Computed lattice parameter c, band gap, lattice parameter b and mean nearest-neighbour distance for a set of crystals of space group P2/c

The following table gathers calculated values of the lattice parameter c, band gap, lattice parameter b and mean nearest-neighbour distance for 6 crystals of space group P2/c. All of them come from LDA calculations carried out in Quantum ESPRESSO 7.5.

| crystal | c (Å) | band gap (eV) | b (Å) | mean nearest-neighbour distance (Å) |
|---|---|---|---|---|
| ScTaO4 | 5.055 | 4.123 | 5.61 | 1.942 |
| YTaO4 | 5.242 | 3.981 | 5.35 | 1.966 |
| LaTaO4 | 5.416 | 3.887 | 5.60 | 1.995 |
| TaInO4 | 5.118 | 3.720 | 5.74 | 1.953 |
| YTaS4 | 6.391 | 0.862 | 6.47 | 2.422 |
| YTaSe4 | 6.686 | 0.415 | 6.79 | 2.548 |

The lattice parameter c spans a range from 5.055 Å for ScTaO4 to 6.686 Å for YTaSe4. Here the lattice parameter c and the mean nearest-neighbour distance rank the crystals in precisely the same order. A clear group trend appears in YTaO4 5.242 Å, YTaS4 6.391 Å, YTaSe4 6.686 Å, where the lattice parameter c increases step by step as one element moves down its group.